# Crystals that contain indium compared by minimum optical phonon frequency, Poisson's ratio, transverse speed of sound and elastic constant C12

The following table gives calculated values of minimum optical phonon frequency, Poisson's ratio, transverse speed of sound and elastic constant C12 for 17 crystals that contain indium. All values were obtained with PET-OMat-S in UPET.

```
crystal         structure  min. optical phonon at Γ (cm⁻¹)  Poisson's ratio  transverse speed of sound (km/s)  C12 (GPa)
Al2Ga2InN5            R3m                               72            0.254                               4.3         92
Y6ScInN8             R-3m                               52            0.230                               4.2         91
AlGaIn2O6           P-6m2                               86            0.300                               3.6        134
YAlInN3              P3m1                              103            0.295                               3.6        137
Al3InNi4            Im-3m                               84            0.319                               3.0        130
In2AsP              I-42d                               58            0.267                               2.4         40
AlIn4Sb2P3            R3m                               27            0.290                               2.2         31
GaIn6SbAs6            R3m                               24            0.271                               2.2         31
InNi2Au            P4/mmm                               92            0.329                               2.1         96
Ga2In2Sb3As           R3m                               28            0.270                               2.1         27
InNiAuSn             P3m1                               91            0.349                               1.7         75
AlIn2Sb2N            P3m1                               26            0.360                               1.6         39
InCu2Ag             P-3m1                               60            0.393                               1.5         70
In2NiAgAu            P3m1                               56            0.396                               1.4         84
In2Ir        antifluorite                              128            0.413                               1.3         89
InCuAuBi             P3m1                               69            0.381                               1.3         66
InAg9Sn2            P-6m2                               10            0.419                               1.1         75
```

A higher elastic constant C12 is, for the most part, accompanied by a higher minimum optical phonon frequency. One departure concerns Y6ScInN8 and InCuAuBi. With an elastic constant C12 of 91 GPa, Y6ScInN8 exceeds InCuAuBi (66 GPa), while its minimum optical phonon frequency, at 52 cm⁻¹, is lower than that of InCuAuBi, at 69 cm⁻¹. Of the crystals in the table, 4 contain antimony. Their mean elastic constant C12 is 32 GPa, while that of the remaining crystals is 91 GPa.